Calculated band gap, energy above the bulk, electron affinity and ionisation energy of sheets that contain germanium

Band gap, energy above the bulk, electron affinity and ionisation energy, calculated with PBE+D3(BJ) in VASP 6.6.1, for 13 sheets that contain germanium. Values are below.

| crystal | form | band gap (eV) | energy above the bulk (J/m²) | electron affinity (eV) | ionisation energy (eV) |
|---|---|---|---|---|---|
| GePbAs2 | 2 layers | 0.160 | 0.68 | 4.5 | 4.68 |
| CrGeTe3 | 2 layers | 0.237 | 0.46 | 4.6 | 4.86 |
| Cr2SiGeTe6 | 4 layers | 0.257 | 0.46 | 4.6 | 4.84 |
| GeSn3Se8 | 2 layers | 0.279 | 0.40 | 5.5 | 5.82 |
| GaGeTe | 2 layers | 0.528 | 0.32 | 4.1 | 4.66 |
| SiGe2P3 | 2 layers | 0.888 | 0.47 | 4.1 | 5.00 |
| SiGeP2 | 2 layers | 0.989 | 0.45 | 4.1 | 5.05 |
| GeS2 | single layer | 1.462 | 0.31 | 4.1 | 5.60 |
| CdGeBr6 | single layer | 1.488 | 0.20 | 5.5 | 6.94 |
| Ge2AsP | single layer | 1.556 | 0.47 | 3.8 | 5.38 |
| GeP | single layer | 1.648 | 0.51 | 3.9 | 5.59 |
| SiGe5P6 | single layer | 1.658 | 0.46 | 4.0 | 5.64 |
| CdGeCl6 | single layer | 2.606 | 0.17 | 5.1 | 7.71 |

CdGeCl6 has the highest ionisation energy in the table, 7.71 eV. GaGeTe has the lowest, 4.66 eV. Crystals with a larger band gap mostly have a higher ionisation energy too. Not without exceptions. Ge2AsP and GeSn3Se8 go against this. Band gap: 1.556 eV for Ge2AsP, 0.279 eV for GeSn3Se8. Ionisation energy: 5.38 eV for Ge2AsP, 5.82 eV for GeSn3Se8. So Ge2AsP has the larger band gap but the lower ionisation energy. Band gap is almost equal for GeS2 and CdGeBr6, at 1.462 eV and 1.488 eV. But ionisation energy is 5.60 eV for GeS2 and 6.94 eV for CdGeBr6. Average ionisation energy: 4.79 eV over the 3 crystals that contain tellurium, 5.74 eV over all others.